**Sheets that contain iron: net spin moment per atom, work function and layer spacing**

For 12 sheets that contain iron, net spin moment per atom, work function and layer spacing were calculated with rev-vdW-DF2 in VASP, and the table gives the results.

| crystal | form | net moment per atom (μB) | work function (eV) | layer spacing (Å) |
|---|---|---|---|---|
| FeNi2Br6 | 2 layers | 0.89 | 5.5 | 6.149 |
| FeBr2 | turned 180°, Br over a deeper Br | 1.33 | 5.4 | 6.262 |
| MnFeTe2 | 4 layers | 0.95 | 4.6 | 6.471 |
| NbFeSe2O2 | 2 layers | 0.47 | 5.5 | 5.702 |
| FeCl2 | 2 layers | 1.33 | 5.7 | 5.903 |
| FeH2O2 | 2 layers | 0.80 | 2.1 | 4.686 |
| FeI2 | parallel, I over a deeper I | 1.33 | 5.1 | 6.716 |
| Ga2FeS4 | 2 layers | 0.54 | 4.5 | 12.247 |
| FePS3 | 2 layers | 0.72 | 5.4 | 6.301 |
| FeTe | 2 layers | 1.00 | 4.5 | 6.554 |
| FeCoP2S6 | 2 layers | 0.50 | 5.3 | 6.276 |
| FeCuI4 | 2 layers | 0.76 | 5.5 | 6.630 |

Knowing the net spin moment per atom of a crystal here says little about its layer spacing. The net spin moment per atom averages 0.59 μB among the 3 crystals that contain sulfur and 0.98 μB among the rest.